Computed band gaps for crystals of space group Pmm2 that contain lead

The table below lists band gaps for 12 crystals of space group Pmm2 that contain lead, calculated with LDA in GPAW 26.7.0. All calculations use structures relaxed previously with PBE. The mean atomic mass is not a calculated result. It follows directly from the formula.

| crystal | band gap (eV) | mean atomic mass (u) |
|---|---|---|
| CaTi2PbO6 | 2.3 | 44 |
| SrTi2PbO6 | 2.2 | 49 |
| BaTi2PbO6 | 2.0 | 54 |
| BaZr2PbO6 | 3.2 | 62 |
| ScTaPb2O6 | 2.4 | 74 |
| HfTiPb2O6 | 2.3 | 74 |
| HfSnPb2O6 | 2.1 | 81 |
| ZrAl2Pb | 0.0 | 88 |
| GeSnPbC | 0.0 | 103 |
| SnPbSeS | 0.0 | 109 |
| Pb2SeS | 0.4 | 131 |
| Zr4Hf3Pb | 0.0 | 138 |

In the series CaTi2PbO6 2.3 eV, SrTi2PbO6 2.2 eV, BaTi2PbO6 2.0 eV, only one element changes, down a group, and band gap decreases each time. Crystals with a higher mean atomic mass tend to have a smaller band gap, though not without exceptions. ScTaPb2O6 and SrTi2PbO6 do not fit the tendency. The mean atomic mass of ScTaPb2O6 is higher (74 u against 49 u), while its band gap is larger (2.4 eV against 2.2 eV). The 7 crystals that contain oxygen have a mean band gap of 2.4 eV, the rest a mean of 0.1 eV.